Computed density of states near the Fermi level and substitution energy for a set of lead-doped crystals

The table below gives the density of states near the Fermi level and substitution energy for 11 lead-doped crystals. All values were obtained from r2SCAN calculations carried out in VASP 6.6.1.

```
crystal,crystal structure,defect,DOS within 0.4 eV of the Fermi level (states/eV per atom),substitution energy (eV)
ZrHf3Mo2N6,R3,"Pb-doped, cell of 48 atoms",0.38,5.69
TaB2,P6/mmm,"Pb-doped, cell of 24 atoms",0.35,8.48
Zr2TaNbN4,Pmm2,"Pb-doped, cell of 32 atoms",0.33,6.48
ScTiN2,P4/mmm,"Pb-doped, cell of 32 atoms",0.32,9.18
LiHg,CsCl type,"Pb-doped, cell of 32 atoms",0.30,0.09
In3Pd2,P-3m1,"Pb-doped, cell of 30 atoms",0.28,0.92
Ag6Au7,R-3m,"Pb-doped, cell of 52 atoms",0.26,0.01
Au5Sn,R32,"Pb-doped, cell of 24 atoms",0.26,0.25
NbSiAs,P4/nmm,"Pb-doped, cell of 24 atoms",0.24,1.94
TaBiSN2,P-6m2,"Pb-doped, cell of 30 atoms",0.17,-0.05
Ga4SbAs2N,Pmm2,"Pb-doped, cell of 32 atoms",0.08,0.11
```

A higher substitution energy is, for most of the crystals, accompanied by a higher density of states near the Fermi level. This trend is not without exceptions. Pb-doped NbSiAs has a higher substitution energy than Pb-doped LiHg (1.94 eV against 0.09 eV), yet its density of states near the Fermi level is lower (0.24 states/eV per atom against 0.30 states/eV per atom). Another deviation is found when Pb-doped ScTiN2 is compared with Pb-doped ZrHf3Mo2N6. The higher substitution energy belongs to Pb-doped ScTiN2 (9.18 eV, compared with 5.69 eV for Pb-doped ZrHf3Mo2N6), but the density of states near the Fermi level of Pb-doped ScTiN2, 0.32 states/eV per atom, is lower than that of Pb-doped ZrHf3Mo2N6, 0.38 states/eV per atom. Of all entries, the density of states near the Fermi level is highest for Pb-doped ZrHf3Mo2N6, at 0.38 states/eV per atom, and lowest for Pb-doped Ga4SbAs2N, at 0.08 states/eV per atom. The defects were treated as neutral, and their energies are referenced to atoms exchanged with the pure elements.